Values of substitution energy and maximum gap near the Fermi level for 9 point defects in crystals that contain magnesium. They were calculated in Quantum ESPRESSO 7.5 with PBE.

| crystal | crystal structure | defect | substitution energy (eV) | max. gap near the Fermi level (eV) |
|---|---|---|---|---|
| MgSnAs2 | I-42d | Ga-doped, cell of 32 atoms | 0.336 | 0.47 |
| Mg2Cd2Te3Se | Amm2 | Bi-doped, cell of 32 atoms | 2.498 | 0.59 |
| Mg4Si3SnN8 | C2 | Ge-doped, cell of 32 atoms | 2.112 | 2.67 |
| MgZn4CdO6 | P3m1 | Al-doped, cell of 36 atoms | −3.120 | 0.38 |
| Mg2ScGa3O8 | Cm | Ge-doped, cell of 28 atoms | 1.979 | 2.26 |
| MgHfSi2O7 | C2 | Al-doped, cell of 44 atoms | 3.040 | 4.64 |
| Mg2ZnCl6 | – | S-doped, sheet, cell of 27 atoms | 2.624 | 3.53 |
| MgO | I4/mmm | P-doped, −1.2% biaxial strain in the (001) plane, cell of 32 atoms | 9.806 | 3.15 |
| Mg3Zn2CdO6 | P3m1 | N-doped, cell of 36 atoms | 4.389 | 1.03 |

The highest substitution energy is that of P-doped MgO, at 9.806 eV. The lowest substitution energy is that of Al-doped MgZn4CdO6, at −3.120 eV. There is a tendency here. Crystals with a larger maximum gap near the Fermi level usually have a higher substitution energy. Ge-doped Mg4Si3SnN8 goes against this: its maximum gap near the Fermi level is larger than that of N-doped Mg3Zn2CdO6 (2.67 eV against 1.03 eV), yet its substitution energy is lower (2.112 eV against 4.389 eV). All defects are neutral. Energies refer to exchange of atoms with the pure elements.